A table of volume per atom and density of states near the Fermi level for crystals of space group Immm

Consider the 16 crystals of space group Immm in the table below, whose volume per atom and density of states near the Fermi level have been obtained from PBEsol calculations run in VASP. Note that the column for the mean atomic mass comes from the formula alone and not from the calculations.

\begin{tabular}{lrrr}
\hline
crystal & volume per atom (Å³) & mean atomic mass (u) & DOS within 0.2 eV of the Fermi level (states/eV per atom) \\
\hline
ScAgPt2O4 & 12.0 & 76 & 0.633 \\
Ti4WN5 & 9.4 & 45 & 0.438 \\
Co4Ni & 10.4 & 59 & 1.101 \\
K2Au3 & 26.4 & 134 & 0.209 \\
Al3Ga2 & 16.6 & 44 & 0.392 \\
Zr4TiN5 & 11.4 & 48 & 0.347 \\
Zr2Ti2CrN5 & 10.3 & 40 & 0.394 \\
Co2Ni2Cu & 10.6 & 60 & 1.179 \\
ZrV2N3 & 9.7 & 39 & 0.718 \\
Ti2NbCN2 & 9.9 & 38 & 0.363 \\
NiRu2Si6 & 14.0 & 48 & 0.350 \\
Sc3IrC4 & 11.4 & 47 & 0.330 \\
Ti2VCN2 & 9.2 & 31 & 0.450 \\
Hf3GaN2 & 13.9 & 106 & 0.281 \\
HfNb2CN2 & 11.0 & 67 & 0.406 \\
Mg2CuO3 & 10.0 & 27 & 0.114 \\
\hline
\end{tabular}

The volume per atom is largest for K2Au3, at 26.4 Å³, and smallest for Ti2VCN2, at 9.2 Å³. Broadly speaking, the crystals with a higher mean atomic mass are also those with a larger volume per atom, though the link is a tendency rather than a rule. Co2Ni2Cu and Al3Ga2 go against this tendency. Co2Ni2Cu has the higher mean atomic mass (60 u against 44 u), yet its volume per atom is smaller: 10.6 Å³ against 16.6 Å³.